## Density, mean nearest-neighbour distance and band gap of crystals of space group I-4m2 that contain oxygen

The table below lists the density, mean nearest-neighbour distance and band gap of 14 crystals of space group I-4m2 that contain oxygen, which I calculated with LDA in GPAW.

```json
[
  {"crystal": "YTaO4", "density (g/cm³)": 6.5, "mean nearest-neighbour distance (Å)": 1.9914, "band gap (eV)": 2.6},
  {"crystal": "LuTaO4", "density (g/cm³)": 8.4, "mean nearest-neighbour distance (Å)": 1.9862, "band gap (eV)": 2.6},
  {"crystal": "NbWO4", "density (g/cm³)": 8.8, "mean nearest-neighbour distance (Å)": 1.9658, "band gap (eV)": 0.0},
  {"crystal": "ZrTiO4", "density (g/cm³)": 4.5, "mean nearest-neighbour distance (Å)": 1.9627, "band gap (eV)": 2.3},
  {"crystal": "GeSnO4", "density (g/cm³)": 6.0, "mean nearest-neighbour distance (Å)": 1.9108, "band gap (eV)": 1.5},
  {"crystal": "TiGeO4", "density (g/cm³)": 4.7, "mean nearest-neighbour distance (Å)": 1.8889, "band gap (eV)": 2.5},
  {"crystal": "HfSiO4", "density (g/cm³)": 6.8, "mean nearest-neighbour distance (Å)": 1.8208, "band gap (eV)": 4.0},
  {"crystal": "LaTaSiGeO8", "density (g/cm³)": 6.3, "mean nearest-neighbour distance (Å)": 1.7871, "band gap (eV)": 3.1},
  {"crystal": "Hf2TiSiO8", "density (g/cm³)": 7.0, "mean nearest-neighbour distance (Å)": 1.7708, "band gap (eV)": 3.8},
  {"crystal": "ScNbSiGeO8", "density (g/cm³)": 4.8, "mean nearest-neighbour distance (Å)": 1.7453, "band gap (eV)": 3.3},
  {"crystal": "TaAlSiGeO8", "density (g/cm³)": 6.1, "mean nearest-neighbour distance (Å)": 1.7287, "band gap (eV)": 3.7},
  {"crystal": "Y2VPO8", "density (g/cm³)": 4.4, "mean nearest-neighbour distance (Å)": 1.7241, "band gap (eV)": 3.2},
  {"crystal": "ZrHfSi2O8", "density (g/cm³)": 5.9, "mean nearest-neighbour distance (Å)": 1.7063, "band gap (eV)": 4.9},
  {"crystal": "Sc2AsPO8", "density (g/cm³)": 4.2, "mean nearest-neighbour distance (Å)": 1.7018, "band gap (eV)": 4.3}
]
```

There was a general tendency for a larger band gap to go with a smaller mean nearest-neighbour distance. HfSiO4 and Y2VPO8 did not fit this. The band gap of HfSiO4 was larger (4.0 eV against 3.2 eV), but its mean nearest-neighbour distance was larger, 1.8208 Å against 1.7241 Å.

The band gaps here were from LDA, which usually underestimates them compared with measurement.